### Films with (0001) faces: ionisation energy, minimum direct gap and electron affinity

The table below lists the ionisation energy, minimum direct gap and electron affinity of 9 films with (0001) faces, all calculated with PBE in GPAW. Before these calculations, all structures were relaxed with a different method, PBEsol.

```
crystal           crystal structure                    film  ionisation energy (eV)  minimum direct gap (eV)  electron affinity (eV)
SnO2(0001)                   P3_221                  10.4 Å                   7.296                     1.80                     5.5
SiO2(0001)                   P3_121                   5.4 Å                   8.253                     3.70                     4.7
GeO2(0001)                   P3_221                   9.5 Å                   8.219                     3.70                     4.6
GaInO3(0001)                    R-3                  18.8 Å                   6.215                     1.81                     4.4
Sb(0001)                       R-3m                   3.7 Å                   5.087                     0.99                     4.1
AlGaO3(0001)                    R-3                  17.7 Å                   6.582                     3.84                     2.7
Ba3GaN3(0001)                     –  8 Å, Ga at the surface                   2.891                     0.76                     2.3
Ba9Sc2GaN9(0001)                  –  8 Å, Sc at the surface                   2.376                     0.69                     2.0
C(0001)                    P6_3/mmc         6.2 Å, H-capped                   3.538                     2.58                     1.0
```

The minimum direct gap ranges from 0.69 eV for Ba9Sc2GaN9(0001) up to 3.84 eV for AlGaO3(0001). On the whole, the minimum direct gap rises along with the ionisation energy: where the ionisation energy is higher, the minimum direct gap is usually larger too.

Not every pair follows the trend. Compare SnO2(0001) and C(0001): the ionisation energy is 7.296 eV for SnO2(0001) and 3.538 eV for C(0001), while the minimum direct gap is 1.80 eV and 2.58 eV, so here the minimum direct gap is smaller for the crystal whose ionisation energy is higher. For the 5 crystals in the table that contain oxygen, the minimum direct gap averages 2.97 eV. The other crystals have a mean minimum direct gap of 1.25 eV.